# Table of minimum direct gap, refractive index and birefringence for crystals that contain tin

We use VASP to calculate, with PBEsol, the minimum direct gap, refractive index and birefringence of 6 crystals that contain tin. The table collects the results.

| crystal | structure | minimum direct gap (eV) | long-wavelength refractive index | birefringence, extraordinary less ordinary index |
|---|---|---|---|---|
| MgSnO3 | cubic perovskite | 2.06 | 2.1 | 0.000 |
| SrMoSnO6 | P312 | 2.11 | 2.1 | -0.389 |
| Mg2SiSnN4 | I-4 | 2.41 | 2.3 | 0.093 |
| NaTiSnBiO6 | R3 | 2.50 | 2.5 | -0.218 |
| SrTi2SnO6 | P4mm | 2.12 | 2.6 | -0.186 |
| SiSn3C4 | P-43m | 1.71 | 3.0 | 0.000 |

Here the birefringence gives no clear guide to the refractive index.